Using VASP, the densities of states near the Fermi level of 12 crystals that contain tantalum were calculated with LDA. The results are set out in the table below. The crystal structures had been relaxed beforehand with another method, PBE+D3(BJ). The mean atomic mass needs no calculation of this kind, since it follows from the formula alone.

| crystal | structure | DOS within 0.2 eV of the Fermi level (states/eV per atom) | mean atomic mass (u) |
|---|---|---|---|
| ZrTaS4 | P2/m | 0.35 | 67 |
| TaMoS4 | P-6m2 | 0.40 | 68 |
| TaS2 | P6_3/mmc | 0.76 | 82 |
| TaS2 | R3m | 0.75 | 82 |
| TaS2 | R-3m | 0.49 | 82 |
| TaSeS | R3m | 0.75 | 97 |
| TaWSe2S2 | P3m1 | 0.44 | 98 |
| TaWSe2S2 | P-6m2 | 0.47 | 98 |
| TaSnSe4 | P2/m | 0.44 | 103 |
| Ta2Se3S | Pm | 0.72 | 105 |
| TaWSe4 | P-6m2 | 0.43 | 113 |
| TaMoTe3S | P3m1 | 0.65 | 115 |

There is no obvious connection here between density of states near the Fermi level and mean atomic mass. The 3 crystals that contain tungsten have a mean density of states near the Fermi level of 0.45 states/eV per atom, the others one of 0.59 states/eV per atom. The highest density of states near the Fermi level in the table belongs to TaS2 (P6_3/mmc), at 0.76 states/eV per atom, and the lowest to ZrTaS4, at 0.35 states/eV per atom.